Mean nearest-neighbour distance and band gap of sheets that contain molybdenum

The following table holds calculated values. It gives the mean nearest-neighbour distance and band gap for 9 sheets that contain molybdenum. The calculations used rev-vdW-DF2 in VASP 6.6.1.

```
crystal                     form  mean nearest-neighbour distance (Å)  band gap (eV)
Mo3Te2Se4           single layer                                 2.60            0.0
MoSeS                   4 layers                                 2.46            0.0
Mo3Te3Se2S          single layer                                 2.59            0.0
ReMoS4              single layer                                 2.39            0.0
MoBiN3              single layer                                 1.96            0.2
Mo2Te3S                 2 layers                                 2.57            0.7
MoTe2       parallel, Te over Te                                 2.73            1.1
WMoTe2SeS           single layer                                 2.53            1.3
WMoSe2S2            single layer                                 2.45            1.6
```

No crystal in the table has a mean nearest-neighbour distance above that of MoTe2, which is 2.73 Å. None has a mean nearest-neighbour distance below that of MoBiN3, which is 1.96 Å. No clear link between the band gap and the mean nearest-neighbour distance appears in this table.